Work function, surface energy, mean nearest-neighbour distance and density of states near the Fermi level of films with (010) faces that contain ruthenium

For 10 films with (010) faces that contain ruthenium, we calculated work function, surface energy, mean nearest-neighbour distance and density of states near the Fermi level with PBEsol in Quantum ESPRESSO 7.5. The results are in the table.

```
crystal       crystal structure    film  work function (eV)  surface energy (J/m²)  mean nearest-neighbour distance (Å)  DOS within 0.2 eV of the Fermi level (states/eV per atom)
RuGeO4(010)                Cmmm   6.3 Å               6.093                  1.207                                 1.86                                                        0.6
RuWO5(010)                 Amm2   5.9 Å               4.992                  1.073                                 1.87                                                        0.5
RuWO4(010)                 Cmmm   6.8 Å               5.501                  1.222                                 1.94                                                        0.5
Al2RuN3(010)               Pmmn   8.3 Å               3.965                  1.408                                 2.01                                                        0.5
Ru2P(010)                  Pnma   5.8 Å               4.974                  2.450                                 2.31                                                        1.1
NiRuGe2(010)             Pmc2_1   6.2 Å               4.376                  2.734                                 2.35                                                        0.6
CoNiRu(010)                Imm2   7.1 Å               5.173                  3.201                                 2.42                                                        1.8
NiCuRu(010)                Imm2   3.6 Å               5.097                  2.410                                 2.45                                                        1.4
NiPtRu2(010)                 Cm   4.0 Å               4.829                  2.893                                 2.47                                                        1.7
YMgRu(010)                 Cmcm  13.6 Å               3.399                  1.505                                 2.75                                                        1.0
```

Crystals with a higher surface energy mostly have a larger mean nearest-neighbour distance as well. Compare NiRuGe2(010) and YMgRu(010). NiRuGe2(010) has a higher surface energy (2.734 J/m², against 1.505 J/m² for YMgRu(010)), but a smaller mean nearest-neighbour distance (2.35 Å, against 2.75 Å). YMgRu(010) has the largest mean nearest-neighbour distance, at 2.75 Å. RuGeO4(010) has the smallest mean nearest-neighbour distance, at 1.86 Å.